For 10 crystals that contain nitrogen, the formation energy and elastic constant C12 were calculated with PET-OMat-S, using UPET, and are given in the following table.

| crystal | formation energy (eV/atom) | C12 (GPa) |
|---|---|---|
| ZnCdIN (R3m) | 0.19 | 45.0 |
| TaCr2CN2 (P3m1) | -0.50 | 166.9 |
| HfCrCN (P3m1) | -0.51 | 147.1 |
| TiMo3N4 (Pm-3m) | -0.53 | 141.7 |
| Nb2CrWN2 (P4mm) | -0.68 | 256.5 |
| TaNbN (P4/nmm) | -0.72 | 196.7 |
| Ti3CrMo2N6 (P-6) | -0.90 | 207.8 |
| TiVMoN3 (P3m1) | -1.00 | 182.3 |
| Sc2AlInN4 (R-3m) | -1.14 | 130.1 |
| Lu3InN4 (P4/mmm) | -1.39 | 66.3 |

The elastic constant C12 gives no reliable indication of the formation energy in this set. The mean elastic constant C12 is 194.6 GPa over the 4 crystals that contain chromium and 127.0 GPa over the remaining ones. The elastic constant C12 ranges from 45.0 GPa for ZnCdIN to 256.5 GPa for Nb2CrWN2.